### Minimum direct gap, work function and density of states near the Fermi level of single layers that contain selenium

For 7 single layers that contain selenium, the minimum direct gap, work function and density of states near the Fermi level were calculated with PBE+D3(BJ), using VASP 6.6.1. The results are gathered in the table below.

| crystal | minimum direct gap (eV) | work function (eV) | DOS within 0.2 eV of the Fermi level (states/eV per atom) |
|---|---|---|---|
| ZrSnSe3S | 1.0 | 5.85 | 0.18 |
| TiSe2 | 0.8 | 5.28 | 0.30 |
| HfSnSe4 | 1.0 | 5.77 | 0.21 |
| ReSeS | 1.4 | 4.26 | 0.57 |
| ZrTeSe | 0.6 | 4.92 | 0.26 |
| TiSn2Se2S4 | 0.6 | 5.74 | 0.16 |
| GaSbTeSe2 | 0.8 | 5.26 | 0.31 |

- The density of states near the Fermi level and the work function tend to move in opposite directions: where the density of states near the Fermi level is higher, the work function is mostly smaller.
- ZrSnSe3S and TiSn2Se2S4 are one example that goes against this tendency. ZrSnSe3S has the higher density of states near the Fermi level (0.18 states/eV per atom against 0.16 states/eV per atom), but its work function is larger: 5.85 eV against 5.74 eV.
- The work function ranges from 4.26 eV for ReSeS to 5.85 eV for ZrSnSe3S.
- The mean work function is 5.79 eV for the 3 crystals that contain tin, and 4.93 eV for those that do not.